# Interlayer binding energy and band gap of sheets that contain selenium

For 9 sheets that contain selenium, the interlayer binding energy and band gap below were computed with LDA using GPAW.

| crystal | form | binding energy of the two layers (J/m²) | band gap (eV) |
|---|---|---|---|
| GaSe | turned 180°, Se over Ga | 0.144 | 1.575 |
| In2SeS | turned 180°, S over Se | 0.069 | 1.335 |
| GaInSe2 | turned 180°, Se over Se | 0.072 | 1.293 |
| WSe2 | turned 180°, Se over W | 0.217 | 1.268 |
| WSeS | parallel, S over a hollow | 0.190 | 1.007 |
| WTeSe | parallel, Se over W | 0.220 | 1.000 |
| GeSe | turned 180°, Ge over Ge | 0.238 | 0.659 |
| HfSeS | parallel, S over Se | 0.100 | 0.395 |
| TiSe2 | parallel, Se over a deeper Se | 0.314 | 0.000 |

- Broadly, interlayer binding energy and band gap run opposite, so a higher interlayer binding energy usually means a smaller band gap.
- Compare WSe2 and HfSeS: the interlayer binding energy is 0.217 J/m² against 0.100 J/m², so higher for WSe2, but the band gap of WSe2, 1.268 eV, is larger than the 0.395 eV of HfSeS.
- Of all entries, GaSe has the largest band gap, at 1.575 eV, while TiSe2 has the smallest, at 0.000 eV.